# Computed minimum direct gap and ionisation energy of films with (110) faces

Each row holds one of 8 films with (110) faces. The columns give the minimum direct gap and ionisation energy, calculated with r2SCAN in VASP 6.6.1.

```
crystal	crystal structure	film	minimum direct gap (eV)	ionisation energy (eV)
Rb2SiF6(110)	Fm-3m	12.2 Å	7.71	8.506
SrF2(110)	fluorite	4.1 Å	6.63	7.365
HfO2(110)	I4_1/amd	5.6 Å	4.46	6.993
MgZnO2(110)	P4/mmm	8.5 Å	3.34	4.616
Ba2YNbO6(110)	Fm-3m	6.0 Å	2.78	5.195
Cs2PtBr6(110)	Fm-3m	15.0 Å	1.56	6.648
GeSnSe2(110)	Cmc2_1	4.2 Å	1.46	5.580
ZnSnSb2(110)	I-42d	8.9 Å	0.79	4.711
```

A higher ionisation energy tends to go with a larger minimum direct gap. The rule does not hold for every pair. GeSnSe2(110) and MgZnO2(110) go against this tendency. GeSnSe2(110) has the higher ionisation energy of the two (5.580 eV against 4.616 eV). Yet its minimum direct gap is smaller (1.46 eV against 3.34 eV).